Calculated values of ionisation energy, electron affinity and surface energy are given below for 7 films that contain antimony. All were obtained with PBE using PySCF.

| crystal | crystal structure | film | ionisation energy (eV) | electron affinity (eV) | surface energy (J/m²) |
|---|---|---|---|---|---|
| GaInSbAs(11-20) | P3m1 | 4.4 Å | 5.13 | 3.63 | 0.23 |
| BiSb(11-20) | R3m | 4.5 Å | 4.37 | 4.34 | 0.23 |
| In2SbAs(11-20) | R3m | 4.5 Å | 4.89 | 3.62 | 0.30 |
| AlInBiSb(11-20) | R3m | 6.9 Å | 4.52 | 4.41 | 0.39 |
| AlIn2Sb2As(11-20) | P3m1 | 9.0 Å | 4.76 | 3.89 | 0.40 |
| AlGaSbAs(11-20) | P3m1 | 4.2 Å | 5.26 | 3.61 | 0.40 |
| Al2SbAs(11-20) | R3m | 8.5 Å | 5.10 | 4.16 | 0.56 |

Crystals with a higher ionisation energy tend to have a smaller electron affinity. An exception is formed by GaInSbAs(11-20) and In2SbAs(11-20): the ionisation energy of GaInSbAs(11-20) (5.13 eV) is higher than that of In2SbAs(11-20) (4.89 eV), yet its electron affinity (3.63 eV) is larger than that of In2SbAs(11-20) (3.62 eV).